Crystals of four elements: maximum atomic spin moments

The table contains 12 crystals of four elements together with their maximum atomic spin moments, which were calculated with HSE06 in the unnamed plane-wave code. Before these calculations, all structures had been relaxed with PBEsol. The mean atomic mass was not calculated in the runs. It was worked out from the chemical formula.

```
crystal      structure  max. spin moment of an atom (μB)  mean atomic mass (u)
Tl4MoPbCl12       R-3m                               1.3                 85.89
KCrBiO3           Imm2                               2.6                 58.01
Sr3ZrIrO7         I4mm                               0.5                 54.86
GaFe2AgTe4          C2                               3.5                 99.96
HfTi2TaO8         Cmm2                               0.6                 48.60
CoNiPd2Pt2      P2_1/m                               2.4                120.10
Sr2CoTeO6         I4/m                               2.6                 45.78
Ti5In2CoN2      I4/mmm                               1.6                 55.59
FeRuCS          Pmn2_1                               2.6                 50.25
Ta5Cr2WN8         C2/m                               2.0                 81.54
VTl2CS           P-6m2                               1.2                100.75
KYCoO3            Imm2                               0.9                 39.16
```

No clear relation between maximum atomic spin moment and mean atomic mass could be seen in this table. GaFe2AgTe4 came out with the largest maximum atomic spin moment, 3.5 μB, and Sr3ZrIrO7 with the smallest maximum atomic spin moment, 0.5 μB.